The table lists the minimum optical phonon frequency and elastic constant C11 of 8 crystals that contain chlorine, calculated with PET-MAD-S 1.6+D3(BJ) in UPET.

```
crystal	min. optical phonon at Γ (cm⁻¹)	C11 (GPa)
BaHgCl2F2 (R-3m)	-101	17.76
Ag4I3Cl (Pm-3m)	-39	66.14
Ca2BrCl3 (P3m1)	28	50.05
Mg2BrCl3 (P3m1)	32	76.30
TiPbCl6 (R3)	43	24.80
Cs2CdCl2F2 (P4/mmm)	46	50.25
Ca2H2BrCl (P4mm)	108	93.48
TiAsCl (P3m1)	166	111.20
```

The minimum optical phonon frequency and the elastic constant C11 mostly increase together across the table. The trend fails for TiPbCl6 against Ag4I3Cl: TiPbCl6 leads in minimum optical phonon frequency (43 cm⁻¹ against −39 cm⁻¹), but its elastic constant C11 is lower (24.80 GPa against 66.14 GPa). Mg2BrCl3 and Cs2CdCl2F2 form another counterexample. Cs2CdCl2F2 carries the higher minimum optical phonon frequency of the two, 46 cm⁻¹ to 32 cm⁻¹, yet Cs2CdCl2F2 ends up with a lower elastic constant C11, 50.25 GPa versus 76.30 GPa. TiAsCl has the highest minimum optical phonon frequency in the table, at 166 cm⁻¹, and BaHgCl2F2 the lowest, at −101 cm⁻¹. Negative numbers in the frequency column mark imaginary phonon modes, and an imaginary mode indicates that this form of the structure is not stable. Calculations like these leave open whether every listed crystal can be made, and some exist only on paper.